# Calculated densities of states near the Fermi level for crystals that contain nitrogen

For 16 crystals that contain nitrogen, we calculated the densities of states near the Fermi level with PBEsol in CP2K 2026.2, and the results are gathered in the table below. The crystal structures used here had been relaxed beforehand with r2SCAN. The mean atomic mass is not a calculated result. It follows directly from the chemical formula.

| crystal | DOS within 0.2 eV of the Fermi level (states/eV per atom) | mean atomic mass (u) |
|---|---|---|
| MgSc2N (P6_3/mmc) | 0.947 | 32.06 |
| Ti2N (P-31m) | 0.850 | 36.58 |
| V2InN (P6_3/mmc) | 0.784 | 57.68 |
| Hf2NbVN4 (P-6m2) | 0.458 | 69.61 |
| ZrHf2TiN2 (Amm2) | 0.453 | 87.35 |
| NbCr2MoN2 (P4mm) | 0.419 | 53.48 |
| Ti2NbCN2 (Imm2) | 0.359 | 38.11 |
| Hf2InN (P6_3/mmc) | 0.349 | 121.45 |
| Hf2AlN (P6_3/mmc) | 0.341 | 99.49 |
| ZrNb2CN2 (Imm2) | 0.325 | 52.84 |
| ZrHf4N5 (Immm) | 0.285 | 87.52 |
| Nb2AlN (P6_3/mmc) | 0.276 | 56.70 |
| Hf3CN2 (Immm) | 0.253 | 95.92 |
| NbAlN2 (R-3m) | 0.221 | 36.98 |
| Al3SbPN (Cm) | 0.159 | 41.28 |
| TaNb4N5 (Amm2) | 0.117 | 62.26 |

The mean atomic mass does not follow the density of states near the Fermi level in any clear way across this table. Averaged over the 4 crystals that contain aluminium, the density of states near the Fermi level is 0.249 states/eV per atom, compared with 0.467 states/eV per atom for the remaining crystals.